Listed below are 15 crystals that contain yttrium together with their Debye temperature and Young's modulus. All values were calculated with SevenNet-l3i5 using SevenNet.

```
crystal       structure  elastic Debye temperature (K)  Young's modulus (GPa)
YTaPb2S6           C2/m                            209                  53.08
Rb2LuYMg8Sb8       C2/m                            212                  45.11
YBi3Se2O4          Amm2                            222                  69.46
La2YAg3O6          C2/m                            263                  69.09
LuYO3              P2/m                            321                 109.86
YCoNi3B            C222                            412                 162.53
Y2CdSiO6            R-3                            423                 128.08
Y3GaInN5            R3m                            455                 180.36
Y2AsPO8           I-4m2                            493                 139.60
YScInN3            P3m1                            535                 228.27
YSc2In2N5          Cmmm                            552                 237.81
YScAl2N4           P2/m                            558                 171.49
Y3Sc2AlN6          P2/m                            630                 251.72
YAl2GaN4           P2/m                            659                 260.79
LaYAl2O6         P4/mmm                            665                 289.23
```

A tendency can be seen for the Young's modulus to be higher in crystals whose Debye temperature is higher. An exception is found for YScAl2N4 and YScInN3: the Debye temperature of YScAl2N4 is higher (558 K against 535 K), yet its Young's modulus is lower (171.49 GPa against 228.27 GPa).